Calculations with PBEsol in Quantum ESPRESSO 7.5 yield the static permittivity, lattice parameter a and shear modulus of the 11 crystals with the half-Heusler structure in the table.

```
crystal  static relative permittivity  a (Å)  shear modulus (GPa)
NaSrAs                          10.30  7.140                17.59
CsKTe                            6.58  8.476                 4.64
CsKS                             7.23  7.713                 5.74
ZrNF                            35.72  5.150                71.06
TaRuP                           29.65  5.793                71.64
TaFeSb                          35.63  5.885                96.45
HfPdSi                          20.94  6.015                64.22
NbRuBi                          41.33  6.240                51.18
LiAlC                           12.50  4.889               140.49
TaIrSi                          25.27  5.895                89.06
NbRuAs                          36.08  5.903                71.30
```

Crystals with a larger lattice parameter a tend to have a lower shear modulus. A counterexample is TaIrSi, whose lattice parameter a of 5.895 Å is larger than the 5.150 Å of ZrNF, while its shear modulus, 89.06 GPa, is higher than the 71.06 GPa found for ZrNF. The shear modulus of LiAlC, 140.49 GPa, is the highest in the table, and that of CsKTe, 4.64 GPa, is the lowest.